## Computed formation energy and volume per atom of selected crystals of space group Cmmm that contain silicon

The table below lists the formation energy and volume per atom of 6 crystals of space group Cmmm that contain silicon, as calculated with MACE-MPA-0 in MACE 0.3.16.

```
crystal,formation energy (eV/atom),volume per atom (Å³)
NiSi,-0.28,11.13
TaWSi4,-0.37,13.86
CoPt3Si8,-0.43,15.54
Ti3SiO8,-3.04,9.91
Zr3SiO8,-3.21,11.85
Hf3SiO8,-3.38,11.44
```

The values of the formation energy and of the volume per atom appear largely unrelated in the present selection. Among the crystals listed, CoPt3Si8 has the largest volume per atom, at 15.54 Å³, and Ti3SiO8 the smallest, at 9.91 Å³. The series Ti3SiO8 9.91 Å³, Zr3SiO8 11.85 Å³, Hf3SiO8 11.44 Å³ differs only in one element, taken from successive rows of the same group, but the volume per atom shows no monotonic trend along it. Of the crystals listed, 3 contain oxygen. Their volume per atom averages 11.07 Å³, while the remaining crystals average 13.51 Å³.